The table lists the minimum direct gap and effective electron mass of 6 crystals of space group I-4m2 that contain oxygen, calculated with LDA in SIESTA. Before the calculations, the structures were relaxed using PBE. The mean atomic mass column follows directly from each formula and was not calculated.

```
crystal    minimum direct gap (eV)  mean atomic mass (u)  electron mass (mₑ)
ZrHfSi2O8                    4.811                  37.8                1.93
ZrHfGe2O8                    3.728                  45.2                0.48
HfSi2SnO8                    2.276                  40.1                0.42
HfGe2SnO8                    1.785                  47.5                0.28
HfSi2GeO8                    1.046                  36.3                0.36
ZrSi2GeO8                    0.953                  29.0                0.37
```

The largest minimum direct gap belongs to ZrHfSi2O8 and the smallest minimum direct gap to ZrSi2GeO8. Where the minimum direct gap is larger, the effective electron mass is mostly larger too. HfGe2SnO8 and ZrSi2GeO8 run against this: HfGe2SnO8 has the larger minimum direct gap (1.785 eV against 0.953 eV), yet its effective electron mass is smaller, 0.28 mₑ against 0.37 mₑ.

Calculations of this kind do not show whether all of these crystals can be made, and some exist only on paper.